Computed data for crystals of two elements: minimum direct gap, mean nearest-neighbour distance and maximum zone-centre phonon frequency without LO shift

We calculated the minimum direct gap, mean nearest-neighbour distance and maximum zone-centre phonon frequency without LO shift of 14 crystals of two elements with MS2 in VASP 6.6.1. The table collects the results.

| crystal | structure | minimum direct gap (eV) | mean nearest-neighbour distance (Å) | max. phonon at Γ, no LO shift (cm⁻¹) |
|---|---|---|---|---|
| BaTe | rock salt | 2.2 | 3.516 | 93.2 |
| CaSe | rock salt | 3.5 | 2.973 | 173.8 |
| ScN | rock salt | 1.2 | 2.249 | 338.6 |
| SnO2 | rutile | 1.4 | 2.062 | 761.1 |
| TiGe | zinc blende | 0.2 | 2.518 | 282.9 |
| YbTe | rock salt | 2.5 | 3.129 | 108.9 |
| SiGe | R-3m | 0.9 | 2.394 | 505.1 |
| CdS | zinc blende | 1.4 | 2.546 | 229.7 |
| GaN | wurtzite | 2.1 | 1.935 | 682.3 |
| Mg2Ge | antifluorite | 1.5 | 2.757 | 254.9 |
| SrSe | rock salt | 3.2 | 3.134 | 136.8 |
| ScAs | zinc blende | 1.8 | 2.647 | 262.1 |
| PbTe | rock salt | 0.7 | 3.227 | 39.0 |
| SiO2 | rutile | 6.2 | 1.762 | 949.2 |

Of all entries, SiO2 has the highest maximum zone-centre phonon frequency without LO shift and PbTe the lowest maximum zone-centre phonon frequency without LO shift, with 949.2 cm⁻¹ and 39.0 cm⁻¹. Where the maximum zone-centre phonon frequency without LO shift is higher, the mean nearest-neighbour distance is mostly smaller. Compared with PbTe, BaTe has the higher maximum zone-centre phonon frequency without LO shift (93.2 cm⁻¹ against 39.0 cm⁻¹), yet its mean nearest-neighbour distance is larger, at 3.516 Å against 3.227 Å.